Crystals of space group R3m that contain phosphorus compared by formation energy and lattice parameter a

This memo covers 15 crystals of space group R3m that contain phosphorus. Their formation energy and lattice parameter a come from WC calculations run in SIESTA 5.4.2 and are given in the table that follows.

```
crystal      formation energy (eV/atom)   a (Å)
ZnAlPSe                          −0.590  3.9394
Al2AsP                           −0.529  3.9635
AlGaAsP                          −0.428  3.9577
AlGa6As3P4                       −0.389  3.9394
Al7Sb2As2P3                      −0.377  4.0659
Al5Sb2P3                         −0.337  4.0765
AlIn3P4                          −0.276  4.1032
AlIn6As3P4                       −0.231  4.1956
GaIn3P4                          −0.223  4.1072
GaIn4AsP4                        −0.212  4.1521
Ga5Sb2P3                         −0.206  4.0675
In2AsP                           −0.203  4.2588
Ga3In2Sb4P                       −0.074  4.3767
B5Sb2P3                           0.017  3.4282
InBP2                             0.130  3.6584
```

Of the crystals listed, Ga3In2Sb4P has the largest lattice parameter a (4.3767 Å) and B5Sb2P3 has the smallest lattice parameter a (3.4282 Å). Comparing the lattice parameter a column with the formation energy column, we find no clear pattern between the two.

These results do not establish that each crystal can be made. Some of them exist only as calculated structures.